Change in volume per atom and distance to the site's neighbours of point defects in crystals that contain hafnium from calculation

Listed below are 9 point defects in crystals that contain hafnium, each with its change in volume per atom and distance to the site's neighbours as calculated with PET-OMat-S in UPET.

```
crystal	crystal structure	defect	change in volume (%)	mean distance to neighbours (Å)
Sr2HfRuO6	C2/m	16.7% N	1.3	2.002
Hf2NbVC4	Pmmm	6.25% N	-0.2	2.279
HfSi2N4	Pm	25% Ga	3.1	1.951
HfN	rock salt	12.5% Li	-1.5	2.287
Hf2Ti3C2N3	R3m	Zr-doped, cell of 40 atoms	0.2	2.276
Zr2Hf5N7	Immm	14.3% O	0.1	2.324
HfAu2	I4/mmm	V-doped, cell of 27 atoms	-1.1	2.907
Hf4Ti2C3N3	C2/m	16.7% B	0.9	2.248
ZrHfO4	P2_1/m	12.5% N	1.2	2.168
```

Where the distance to the site's neighbours is larger, the change in volume per atom is usually smaller. Against this tendency, Zr2Hf5N7 with 14.3% O has a larger distance to the site's neighbours than Hf2NbVC4 with 6.25% N (2.324 Å against 2.279 Å) but a larger change in volume per atom (0.1 % against −0.2 %). Between HfN with 12.5% Li and HfSi2N4 with 25% Ga lies the full spread in change in volume per atom, from −1.5 % to 3.1 %.